Crystals that contain chlorine compared by density and degree of spin polarisation near the Fermi level

The table below lists the calculated density and degree of spin polarisation near the Fermi level of 6 crystals that contain chlorine. All values were obtained with rVV10 in the unnamed code.

| crystal | density (g/cm³) | degree of spin polarisation (%) |
|---|---|---|
| TiCrCl2O2 (Pmm2) | 3.38 | 99 |
| FeClO (Pmmn) | 3.70 | 44 |
| VSnAs2Cl2 (P2/m) | 4.74 | 41 |
| Co2CCl2 (P-3m1) | 4.79 | 32 |
| WMoSb2Cl2 (P-6m2) | 7.47 | 19 |
| WMoBi2Cl2 (P-6m2) | 9.16 | 21 |

- Among these crystals, WMoBi2Cl2 has the highest density, at 9.16 g/cm³, and TiCrCl2O2 the lowest, at 3.38 g/cm³.
- Where the density is higher, the degree of spin polarisation near the Fermi level is generally lower.
- The trend fails for WMoBi2Cl2 against WMoSb2Cl2: WMoBi2Cl2 leads in density (9.16 g/cm³ against 7.47 g/cm³), but its degree of spin polarisation near the Fermi level is higher (21 % against 19 %).